## Fermi velocity, maximum atomic spin moment and density of states near the Fermi level for a set of crystals that contain cobalt

The values in the table come from PBEsol calculations in VASP and give the Fermi velocity, maximum atomic spin moment and density of states near the Fermi level of 10 crystals that contain cobalt. For the structures, we rely on a prior relaxation with PBE. The mean atomic mass is given by the formula and is not a calculated result.

```
crystal           mean Fermi velocity (×10⁵ m/s)  mean atomic mass (u)  max. spin moment of an atom (μB)  DOS within 0.2 eV of the Fermi level (states/eV per atom)
Al2CoRh (P4/mmm)                            3.57                  54.0                             0.292                                                        0.4
BeCo (CsCl type)                            3.44                  34.0                             0.365                                                        1.0
TiCo (CsCl type)                            3.21                  53.4                             0.905                                                        1.0
TiCoCu2 (Pmmm)                              3.10                  58.5                             0.579                                                        0.6
CoNiPt2 (Pmmm)                              3.08                 126.9                             1.957                                                        1.2
CoPdPtRu (Pmmm)                             2.97                 115.4                             1.818                                                        1.5
CoSi (CsCl type)                            2.52                  43.5                             0.535                                                        0.9
MnCo3 (P2/m)                                2.37                  57.9                             2.911                                                        1.2
Co2CuRu (Cm)                                2.35                  70.6                             1.620                                                        1.3
TiAl2Co (I4/mmm)                            1.95                  40.2                             0.670                                                        0.8
```

Crystals with a larger maximum atomic spin moment tend to have a higher density of states near the Fermi level as well, though the relation is not strict. Compared with BeCo, TiAl2Co has a larger maximum atomic spin moment, 0.670 μB against 0.365 μB, but a density of states near the Fermi level that is lower, 0.8 states/eV per atom against 1.0 states/eV per atom. The maximum atomic spin moment ranges from 0.292 μB for Al2CoRh to 2.911 μB for MnCo3.